# Maximum zone-centre phonon frequency without LO shift, shear modulus, mean nearest-neighbour distance and bulk modulus of crystals of four elements

The 7 crystals of four elements in the following table were each treated with PBE in VASP, and the table shows the calculated maximum zone-centre phonon frequency without LO shift, shear modulus, mean nearest-neighbour distance and bulk modulus.

```
crystal    structure  max. phonon at Γ, no LO shift (cm⁻¹)  shear modulus (GPa)  mean nearest-neighbour distance (Å)  bulk modulus (GPa)
Zr2TaNbN4      P-6m2                                 636.6                157.8                                 2.23               281.7
Y2ScInN4        Pmmm                                 572.9                110.8                                 2.36               162.4
TaNbTeC         Imm2                                 458.7                 89.5                                 2.45               149.5
LaGa2BiO6         R3                                 645.8                 63.9                                 2.07               127.2
BeCd2HgS4         Pm                                 518.0                 22.0                                 2.34                58.2
Cd4Te2SeS       P3m1                                 254.4                 13.8                                 2.71                40.7
Cd4Te2SeS         Pm                                 242.5                 13.8                                 2.68                40.5
```

Cd4Te2SeS (P3m1) has the largest mean nearest-neighbour distance in the table, at 2.71 Å, whereas the smallest mean nearest-neighbour distance belongs to LaGa2BiO6, at 2.07 Å. On the whole, the mean nearest-neighbour distance is smaller where the maximum zone-centre phonon frequency without LO shift is higher. Y2ScInN4 and BeCd2HgS4 go against this tendency. The maximum zone-centre phonon frequency without LO shift is higher for Y2ScInN4 (572.9 cm⁻¹) than for BeCd2HgS4 (518.0 cm⁻¹), whereas the mean nearest-neighbour distance of Y2ScInN4, 2.36 Å, is larger than that of BeCd2HgS4, 2.34 Å.